### Transverse speed of sound and Poisson's ratio of crystals that contain technetium

The values in the table are computed ones: the transverse speed of sound and Poisson's ratio of 9 crystals that contain technetium, from MACE-MPA-0 runs in MACE.

\begin{tabular}{lrr}
\hline
crystal & transverse speed of sound (km/s) & Poisson's ratio \\
\hline
CoTc3 (Cu3Au type) & 3.4 & 0.31 \\
Co3Tc (Cu3Au type) & 3.4 & 0.27 \\
Co3Tc (Imm2) & 3.3 & 0.30 \\
NiTc3 (Cu3Au type) & 3.3 & 0.33 \\
CoTc (C2/m) & 3.2 & 0.32 \\
CoTc3 (Imm2) & 3.0 & 0.35 \\
Ni3Tc (Cu3Au type) & 2.7 & 0.34 \\
TcW3 (Pm-3n) & 2.5 & 0.36 \\
Ag2ReTcO8 (I-4) & 1.2 & 0.38 \\
\hline
\end{tabular}

Crystals with a higher Poisson's ratio tend to have a lower transverse speed of sound, though this is not a strict rule. The tendency does not hold for CoTc3 (Cu3Au type) and Co3Tc (Imm2). The Poisson's ratio of CoTc3 (Cu3Au type) is higher, 0.31 compared with 0.30, but its transverse speed of sound, 3.4 km/s, is higher than that of Co3Tc (Imm2), 3.3 km/s.